These 12 crystals of three elements are listed with their net spin moments per atom, which we calculated with RPBE in Quantum ESPRESSO 7.5. Before these calculations, the structures had been relaxed with PBEsol. The formula alone gives the mean atomic mass. It does not depend on the calculations.

| crystal | structure | mean atomic mass (u) | net moment per atom (μB) |
|---|---|---|---|
| Fe2CoPt | P4mm | 91 | 1.900 |
| Fe2PdPt | Pmmm | 103 | 1.641 |
| FeCoPd | P3m1 | 74 | 1.587 |
| Mn3MoGe4 | R3 | 69 | 0.796 |
| Mn3SeO6 | R3 | 34 | 0.700 |
| Mn3TeO6 | R3 | 39 | 0.502 |
| Nb3VSe6 | P6_322 | 80 | 0.202 |
| NbVC2 | P-6m2 | 42 | 0.153 |
| CdCuO2 | P3m1 | 52 | 0.086 |
| MoPbS4 | Cmmm | 72 | 0.062 |
| TiCrN2 | P-6 | 32 | 0.045 |
| TiMnO3 | R-3 | 30 | 0.000 |

Sort by mean atomic mass and the net spin moment per atom mostly climbs along, though a few crystals step out of line. Take MoPbS4 and Mn3SeO6: the mean atomic mass is higher for MoPbS4 (72 u against 34 u), but the net spin moment per atom is smaller (0.062 μB against 0.700 μB). Looking at net spin moment per atom, the range runs from 0.000 μB for TiMnO3 up to 1.900 μB for Fe2CoPt. The mean net spin moment per atom is 1.709 μB for the 3 crystals that contain iron and 0.283 μB for all the others.